## Calculated defect formation energy and maximum gap near the Fermi level of point defects in crystals that contain antimony

Calculated defect formation energy and maximum gap near the Fermi level are tabulated for 11 point defects in crystals that contain antimony. Calculations were done with PBE in VASP 6.6.1.

| crystal | crystal structure | defect | defect formation energy (eV) | max. gap near the Fermi level (eV) |
|---|---|---|---|---|
| Mg3SbAs | Pmm2 | Mg interstitial, cell of 31 atoms | 0.6 | 0.28 |
| Al2InSb3 | P3m1 | In-on-Al antisite (site 2 of 2), cell of 24 atoms | 0.1 | 0.42 |
| Cs3Sb2Br9 | P-3m1 | H interstitial, cell of 29 atoms | 1.5 | 1.09 |
| KNaSb2O6 | R3 | K interstitial, cell of 31 atoms | −0.2 | 2.57 |
| Ba2BiSbCl2O4 | Amm2 | O vacancy, cell of 29 atoms | 3.8 | 1.73 |
| AlSb | zinc blende | Sb-on-Al antisite, cell of 32 atoms | 1.3 | 0.43 |
| Sb2As2Te5Se | Cm | As vacancy (next to 6 Te), cell of 29 atoms | 1.0 | 0.30 |
| B2SbP | P3m1 | P-on-Sb antisite, cell of 36 atoms | −1.9 | 0.50 |
| Al3Ga2Sb2As3 | Cm | Al-on-Ga antisite (next to 4 As), cell of 30 atoms | −0.3 | 0.40 |
| LiSbTe2 | R-3m | Li vacancy, −1% biaxial strain in the (0001) plane, cell of 27 atoms | 1.6 | 0.81 |
| Sb4Te5Se | Cm | Te vacancy (site 5 of 5), cell of 29 atoms | 1.4 | 0.31 |

The defect formation energy ranges from −1.9 eV for the P-on-Sb antisite in B2SbP to 3.8 eV for the O vacancy in Ba2BiSbCl2O4. Knowing the maximum gap near the Fermi level of a crystal here says little about its defect formation energy. The defects carry no charge. Atoms are exchanged with the pure elements in the energies given.